Crystals of two elements: calculated density of states near the Fermi level and Fermi velocity

Using VASP, I obtained the density of states near the Fermi level and Fermi velocity of 8 crystals of two elements at the HSEsol level. These calculated values are listed in the table. I took the crystal structures from earlier relaxations performed with r2SCAN. The mean atomic mass follows from the formula and does not depend on the calculations.

| crystal | structure | DOS within 0.2 eV of the Fermi level (states/eV per atom) | mean Fermi velocity (×10⁵ m/s) | mean atomic mass (u) |
|---|---|---|---|---|
| TaPt | P4/mmm | 0.368 | 8.891 | 188.01 |
| AuSn | NiAs type | 0.294 | 13.032 | 157.84 |
| AlPt3 | Cu3Au type | 0.515 | 5.188 | 153.06 |
| TaPd | P4/mmm | 0.537 | 7.470 | 143.69 |
| GaSb | I-4m2 | 0.335 | 13.903 | 95.74 |
| TiRh | P4/mmm | 0.747 | 5.588 | 75.39 |
| NbS | NiAs type | 0.516 | 7.201 | 62.48 |
| NbS | I4_1md | 0.439 | 5.827 | 62.48 |

As a rule, though not without exception, a crystal with a higher density of states near the Fermi level has a lower Fermi velocity here. An exception is TaPd: its density of states near the Fermi level of 0.537 states/eV per atom is higher than that of AlPt3 (0.515 states/eV per atom), but its Fermi velocity is higher, 7.470 ×10⁵ m/s compared with 5.188 ×10⁵ m/s. At 13.903 ×10⁵ m/s, the Fermi velocity of GaSb is the highest in the table. The lowest Fermi velocity, 5.188 ×10⁵ m/s, belongs to AlPt3.